## Crystals of two elements: calculated transverse speed of sound, elastic constant C12, mean nearest-neighbour distance and elastic constant C11

The following table gives calculated values of transverse speed of sound, elastic constant C12, mean nearest-neighbour distance and elastic constant C11 for 14 crystals of two elements. The calculations were carried out in SevenNet at the SevenNet-l3i5 level.

```
crystal	structure	transverse speed of sound (km/s)	C12 (GPa)	mean nearest-neighbour distance (Å)	C11 (GPa)
Fe4N	Pm-3m	2.65	498.89	2.0026	650
NbP	rock salt	2.46	50.67	2.5402	351
Ga2O3	R-3c	3.66	164.31	1.9512	347
GaRu	CsCl type	1.84	167.10	2.6282	266
Fe3Pd2	P4/mmm	2.31	125.45	2.6018	265
FeSi	P2_13	3.30	155.93	2.2827	251
Ti5Se4	I4/m	2.48	75.40	2.5827	114
InP	zinc blende	2.87	43.52	2.5785	107
PbSe	rock salt	1.65	17.73	3.1101	102
Ti2Al3	R-3m	1.87	73.38	2.7895	83
InSe	rock salt	1.67	29.29	2.9678	82
Ca2Si	antifluorite	3.11	17.53	3.1050	69
MgTe	wurtzite	1.72	25.41	2.8181	46
SrCd	CsCl type	1.71	14.35	3.5328	39
```

At the upper end of the transverse speed of sound values stands Ga2O3 with 3.66 km/s, and at the lower end stands PbSe with 1.65 km/s. The mean nearest-neighbour distance and the transverse speed of sound broadly move in opposite directions, so that crystals whose mean nearest-neighbour distance is larger usually have a lower transverse speed of sound. One pair that departs from this trend is Ca2Si and Fe3Pd2. Although the mean nearest-neighbour distance of Ca2Si is larger (3.1050 Å compared with 2.6018 Å), its transverse speed of sound of 3.11 km/s is higher than the 2.31 km/s found for Fe3Pd2.